**Worked example with crystals of space group Pmn2_1 that contain tin: density of states near the Fermi level, formation energy and lattice parameter a**

Below you will find 9 crystals of space group Pmn2_1 that contain tin. Their density of states near the Fermi level, formation energy and lattice parameter a were calculated with PBEsol, and SIESTA 5.4.2 was the program used. Only the mean atomic mass is not calculated here. It is simply derived from the formula of each crystal.

| crystal | DOS within 0.2 eV of the Fermi level (states/eV per atom) | formation energy (eV/atom) | mean atomic mass (u) | a (Å) |
|---|---|---|---|---|
| Pt2SiSn | 0.28 | -0.564 | 134.2 | 3.580 |
| PdPtSn2 | 0.25 | -0.499 | 134.7 | 3.969 |
| NiPdSn2 | 0.27 | -0.313 | 100.6 | 3.888 |
| CuAg2Sn | 0.26 | 0.023 | 99.5 | 4.638 |
| ZrSiSnC | 0.56 | 0.051 | 62.5 | 3.232 |
| TiSiSnC | 0.60 | 0.106 | 51.7 | 3.172 |
| SnGeSiC | 0.28 | 0.196 | 57.9 | 3.127 |
| SiSnPbC | 0.37 | 0.260 | 91.5 | 3.197 |
| TaSiSnC | 0.46 | 0.280 | 84.9 | 3.114 |

The largest lattice parameter a belongs to CuAg2Sn, at 4.638 Å. At the other end sits TaSiSnC, whose lattice parameter a of 3.114 Å is the smallest in the table. As a general pattern, the lattice parameter a tends to be smaller where the formation energy is higher. Some crystals may not follow it. Exceptions do occur, such as CuAg2Sn compared with Pt2SiSn. With 0.023 eV/atom against -0.564 eV/atom, CuAg2Sn has the higher formation energy, but its lattice parameter a (4.638 Å) is larger than that of Pt2SiSn (3.580 Å).